### Crystals that contain nitrogen: elastic constant C44 and transverse speed of sound

The table below lists 17 crystals that contain nitrogen with their elastic constant C44 and transverse speed of sound, all of them calculated with PET-MAD-S 1.6 in UPET.

```
crystal     structure  C44 (GPa)  transverse speed of sound (km/s)
YAl2InN4          I-4     109.53                               3.6
In2SbN          P-4m2      25.09                               1.7
YGaN2            R-3m      70.80                               3.0
Ga2InN3         P-3m1     112.67                               3.9
Y4GaN5           R-3m      91.84                               3.7
ZnGeN2            R3m      78.35                               3.9
ZrMoCN            R3m     145.61                               3.9
La3AlN          Pm-3m      42.49                               2.7
Cd2NF            R-3m      17.70                               1.9
Nb4CN2         I4/mmm      83.26                               3.6
TiNbN2            R3m      44.27                               2.7
ScZrN2           R-3m     168.01                               5.2
Zr2HfNb2N5        R3m     159.05                               3.6
YGa3N4          P-43m      87.13                               3.4
Zr2HfN3         P-3m1     170.36                               3.8
TaNb2V3N6         P-6     184.43                               4.9
Hf2VCN2          P3m1     176.13                               3.7
```

Of all the crystals here, the transverse speed of sound is highest for ScZrN2 (5.2 km/s) and lowest for In2SbN (1.7 km/s). Looking across the table, a higher elastic constant C44 tends to come with a higher transverse speed of sound. The tendency does not hold for every pair. Zr2HfNb2N5 has the higher elastic constant C44 (159.05 GPa against 78.35 GPa for ZnGeN2), yet its transverse speed of sound of 3.6 km/s is lower than that of ZnGeN2, at 3.9 km/s. Averaged over the 4 crystals that contain zirconium, the transverse speed of sound is 4.1 km/s. For the remaining ones it is 3.3 km/s. The elastic constant C44 of ScZrN2 is 168.01 GPa and that of Zr2HfN3 is 170.36 GPa, about the same. Their transverse speeds of sound, though, come out quite different: 5.2 km/s and 3.8 km/s.